## Table of crystals with the hcp structure with volume per atom and lattice parameter c

For 10 crystals with the hcp structure I ran PBE calculations in SIESTA 5.4.2. The table gives the resulting volume per atom and lattice parameter c.

| crystal | volume per atom (Å³) | c (Å) |
|---|---|---|
| Be | 7.8 | 3.559 |
| Tl | 31.8 | 5.577 |
| Re | 15.0 | 4.485 |
| Ir | 14.6 | 4.462 |
| Nb | 18.7 | 5.237 |
| Mg | 22.8 | 5.168 |
| Pd | 15.3 | 4.603 |
| Co | 10.9 | 4.042 |
| Al | 16.6 | 4.770 |
| Rh | 14.2 | 4.399 |

The lattice parameter c and the volume per atom tend to rise together in this table. Compare Nb and Mg. The lattice parameter c of Nb is larger (5.237 Å against 5.168 Å), but its volume per atom, 18.7 Å³, is smaller than that of Mg, 22.8 Å³. Tl has the largest volume per atom in the table, 31.8 Å³. Be has the smallest, 7.8 Å³.